Each of the 17 point defects in crystals that contain lead in the table has been treated with SevenNet-l3i5 in SevenNet, and the outward shift of the neighbours and defect formation energy given there are the results of these calculations.

```
crystal      crystal structure                                               defect  mean outward shift of neighbours (Å)  defect formation energy (eV)
ZrTi2Pb3O9                Pmm2    Zr-on-Pb antisite (site 2 of 2), cell of 30 atoms                                -0.139                          -2.8
LaAl2Pb2                 P-3m1                         Al vacancy, cell of 29 atoms                                 0.063                          -0.1
Ge7Pb                     P3m1           Ge vacancy (site 4 of 7), cell of 31 atoms                                -0.613                           0.0
Ti2SnPb3O9                Cmm2    Sn-on-Pb antisite (site 2 of 2), cell of 30 atoms                                 0.035                           0.0
PbTe                 rock salt                         Pb vacancy, cell of 31 atoms                                 0.016                           0.5
Mg5Pb                      R32                         Pb vacancy, cell of 23 atoms                                -0.070                           0.7
HgPt10Si2Pb               Pmmm    Pb-on-Pt antisite (site 3 of 4), cell of 28 atoms                                 0.074                           0.8
BaPbO3                    Imma            O vacancy (5-fold site), cell of 29 atoms                                 0.086                           1.2
Pb5Se2S3                  R-3m           Pb vacancy (site 2 of 3), cell of 29 atoms                                 0.112                           1.4
Pb3Te2Se                 P-3m1                  Pb-on-Te antisite, cell of 24 atoms                                 0.009                           1.7
Sn3PbO8                   Cmmm            O vacancy (site 2 of 3), cell of 23 atoms                                -0.080                           2.4
Ba2TiPbO6                Fm-3m                          O vacancy, cell of 29 atoms                                -0.061                           2.4
PbO                          –                   O vacancy, sheet, cell of 35 atoms                                 0.119                           2.8
NbAlPb2O6               P4/mmm  O vacancy (next to 1 Al and 1 Nb), cell of 29 atoms                                 0.139                           4.4
HfTiPb2O6                 P4mm           O vacancy (next to 2 Hf), cell of 29 atoms                                 0.215                           5.4
CaHf2PbO6                 Imm2            O vacancy (site 1 of 3), cell of 39 atoms                                 0.118                           6.5
Ca3PbF8                 P4/mmm           Ca vacancy (site 2 of 2), cell of 23 atoms                                 0.182                          11.0
```

Of the crystals listed, the Ca vacancy in Ca3PbF8 has the highest defect formation energy, at 11.0 eV, and the Zr-on-Pb antisite in ZrTi2Pb3O9 the lowest, at -2.8 eV. The table shows a general tendency for the defect formation energy to rise with the outward shift of the neighbours, even if individual crystals depart from it. Counter to this trend, the outward shift of the neighbours of the Al vacancy in LaAl2Pb2 (0.063 Å) is larger than that of the O vacancy in Sn3PbO8 (-0.080 Å), and yet the defect formation energy of the Al vacancy in LaAl2Pb2 (-0.1 eV) is lower than that of the O vacancy in Sn3PbO8 (2.4 eV).

Here the defects carry no charge, and the energies assume that atoms are exchanged with the pure elements.